The maximum gap near the Fermi level and maximum shift of a host atom in this table come from PBEsol calculations in Quantum ESPRESSO and cover 11 point defects in crystals that contain lithium.

| crystal | crystal structure | defect | max. gap near the Fermi level (eV) | max. shift of a host atom (Å) |
|---|---|---|---|---|
| Li3N | P6/mmm | Li vacancy (6-fold site), cell of 31 atoms | 1.012 | 0.537 |
| LiZnPS4 | I-4 | Li interstitial, cell of 36 atoms | 2.397 | 0.114 |
| Li7NbO6 | R3 | Nb interstitial, cell of 29 atoms | 2.410 | 0.564 |
| Li2NbSbO6 | R-3 | Nb-on-Sb antisite, cell of 40 atoms | 2.752 | 0.033 |
| Li3ClO | Pm-3m | O vacancy, cell of 39 atoms | 2.817 | 0.068 |
| LiH2N | I-4 | Li vacancy (4-fold site), cell of 31 atoms | 3.059 | 0.417 |
| LiBO2 | P2_1/c | O vacancy (3-fold site), cell of 31 atoms | 3.566 | 0.646 |
| Na4LiF5 | R-3m | Li-on-Na antisite (site 2 of 2), cell of 30 atoms | 6.289 | 0.206 |
| LiAlO2 | R-3m | Li vacancy, cell of 27 atoms | 6.415 | 0.060 |
| BaLiF3 | cubic perovskite | Li interstitial, cell of 41 atoms | 6.568 | 0.595 |
| LiF | rock salt | Li vacancy, cell of 31 atoms | 9.059 | 0.092 |

The largest maximum shift of a host atom in the table belongs to the O vacancy in LiBO2 (0.646 Å), the smallest to the Nb-on-Sb antisite in Li2NbSbO6 (0.033 Å). Between maximum gap near the Fermi level and maximum shift of a host atom there is no clear pattern in this table.